# Density of states near the Fermi level and substitution energy across tellurium-doped crystals

For 9 tellurium-doped crystals, density of states near the Fermi level and substitution energy were calculated with PBE, using GPAW. The results are tabulated below.

```
crystal     crystal structure                                                             defect  DOS within 0.4 eV of the Fermi level (states/eV per atom)  substitution energy (eV)
MoP                   WC type                                         Te-doped, cell of 36 atoms                                                      0.412                      2.98
NiAsSe                  P2_13                                         Te-doped, cell of 24 atoms                                                      0.500                      0.41
PdS2                     Pa-3                                         Te-doped, cell of 24 atoms                                                      0.584                      0.21
Na2Re2AsP                P4mm  Te-doped, +3% biaxial strain in the (001) plane, cell of 24 atoms                                                      0.470                      1.07
Ir2P             antifluorite                                         Te-doped, cell of 24 atoms                                                      0.315                      2.92
PdSe2                    Pa-3                                         Te-doped, cell of 24 atoms                                                      0.578                     -0.01
GaIn2SbAs2               P3m1                                         Te-doped, cell of 24 atoms                                                      0.134                      0.12
Ga3Sb2As                 P3m1                                         Te-doped, cell of 24 atoms                                                      0.130                      0.08
Sc2PBr3                P4/mmm                                         Te-doped, cell of 24 atoms                                                      0.286                     -1.13
```

The table gives no clear connection between substitution energy and density of states near the Fermi level. Density of states near the Fermi level ranges from 0.130 states/eV per atom for Te-doped Ga3Sb2As to 0.584 states/eV per atom for Te-doped PdS2. The defects are treated as neutral, with energies for atom exchange against the pure elements.